## Calculated volume per atom, refractive index, effective electron mass and static permittivity for crystals of space group Cm

The following table collects the volume per atom, refractive index, effective electron mass and static permittivity for 7 crystals of space group Cm. Every entry comes from a calculation with r2SCAN in the unnamed code.

| crystal | volume per atom (Å³) | long-wavelength refractive index | electron mass (mₑ) | static relative permittivity |
|---|---|---|---|---|
| Lu3YO6 | 12.890 | 2.05 | 0.454 | 19.8 |
| Zn2AlAgS3O | 18.019 | 2.30 | 0.227 | 9.0 |
| La2SiGeO7 | 15.261 | 1.81 | 0.547 | 11.3 |
| Ga4Te2Se3S | 28.365 | 2.48 | 0.385 | 8.7 |
| Ca5MgSe6 | 33.621 | 1.94 | 0.313 | 6.2 |
| LuYO3 | 13.370 | 2.02 | 1.124 | 20.1 |
| La4C4S3O | 21.801 | 2.31 | 2.308 | 16.6 |

As a rule, a larger volume per atom tends to come with a lower static permittivity in this table, though not in every case. A departure from this is found for LuYO3 and Lu3YO6. Although the volume per atom of LuYO3 is larger (13.370 Å³ versus 12.890 Å³), its static permittivity is higher (20.1 versus 19.8). The largest volume per atom in the table belongs to Ca5MgSe6 (33.621 Å³). The smallest belongs to Lu3YO6 (12.890 Å³).

These calculations say nothing about whether each crystal can be made, and a few exist only on paper.